Calculations with PBEsol+U, performed in VASP, provide the minimum direct gaps of the 16 crystals that contain zirconium shown below. The geometries come from an earlier relaxation with PBEsol. Unlike the other columns, the mean atomic mass is derived from the formula rather than from the calculations.

| crystal | minimum direct gap (eV) | mean atomic mass (u) |
|---|---|---|
| Zr2HfTiSe8 (P-42m) | 0.30 | 86.71 |
| ZrTiPb2O6 (Amm2) | 2.18 | 64.95 |
| ZrTiPb2O6 (P4/mmm) | 2.22 | 64.95 |
| Ba2ZrHfO6 (P4/mmm) | 3.44 | 64.04 |
| ZrHfO4 (P2_1/m) | 4.51 | 55.62 |
| ZrHfO4 (P2/c) | 4.17 | 55.62 |
| ZrHfO4 (P-4m2) | 4.31 | 55.62 |
| Zr2HfTiS8 (P-42m) | 0.67 | 55.44 |
| Ba2ZrTiO6 (P4/mmm) | 2.53 | 50.97 |
| Zr2HfTiO8 (P-42m) | 3.73 | 44.73 |
| ZrHfTiGeO8 (I-4) | 3.90 | 43.18 |
| Sr2ZrTiO6 (I4/m) | 3.11 | 41.03 |
| SrCaZr2O6 (P4/mmm) | 3.57 | 40.61 |
| ZrTiO4 (P2/c) | 3.24 | 33.85 |
| Ca2ZrTiO6 (P4/mmm) | 2.44 | 31.52 |
| ZrSiO4 (P2/c) | 3.82 | 30.55 |

The minimum direct gap and the mean atomic mass of these crystals show no evident connection.